Calculations with PBEsol in the unnamed code were carried out for 14 point defects in crystals that contain titanium. The table lists the resulting outward shift of the neighbours and maximum shift of a host atom.

| crystal | crystal structure | defect | mean outward shift of neighbours (Å) | max. shift of a host atom (Å) |
|---|---|---|---|---|
| Ti3CoNi4Si4 | Pm | Ni vacancy (site 3 of 4), cell of 23 atoms | -0.140 | 0.18 |
| Ti2FeCuO6 | R3 | Cu vacancy, cell of 39 atoms | 0.102 | 0.10 |
| Zr3Ti4N7 | C2/m | Zr-on-Ti antisite (site 1 of 2), cell of 42 atoms | 0.058 | 0.07 |
| Hf3Ti2Ga3 | P6_3/mcm | Hf-on-Ti antisite, cell of 32 atoms | 0.051 | 0.06 |
| TiMoSi2C4 | P3m1 | C-on-Si antisite (site 2 of 2), cell of 32 atoms | -0.229 | 0.29 |
| Ba2ZrTiO6 | Fm-3m | O vacancy, cell of 29 atoms | 0.075 | 0.09 |
| Ba4Ti2PtO10 | Cmce | O vacancy (next to 2 Ti), cell of 33 atoms | 0.036 | 0.34 |
| TiAsCl | – | Ti-on-Cl antisite, sheet, cell of 36 atoms | 0.758 | 0.76 |
| ZrTi4N5 | R-3m | Zr vacancy, cell of 39 atoms | 0.028 | 0.07 |
| ZrTi3Mo4Si8 | C2 | Ti-on-Mo antisite (next to 6 Si), cell of 32 atoms | 0.051 | 0.08 |
| Ba3TiTa2O9 | P-3m1 | Ti-on-Ta antisite, cell of 45 atoms | 0.010 | 0.05 |
| Ti4Al2WC3 | R3m | W-on-Ti antisite (site 3 of 4), cell of 40 atoms | -0.006 | 0.03 |
| ThTi2O6 | C2/c | Th-on-Ti antisite, cell of 36 atoms | 0.202 | 0.54 |
| Ti3Co3SiGe2 | P-6 | Co-on-Ge antisite (next to 3 Co and 6 Ti), cell of 27 atoms | -0.083 | 0.15 |

No clear relation between the outward shift of the neighbours and the maximum shift of a host atom was found in this table. A mean outward shift of the neighbours of -0.100 Å was found for the 4 crystals that contain silicon, compared with 0.131 Å for the remainder.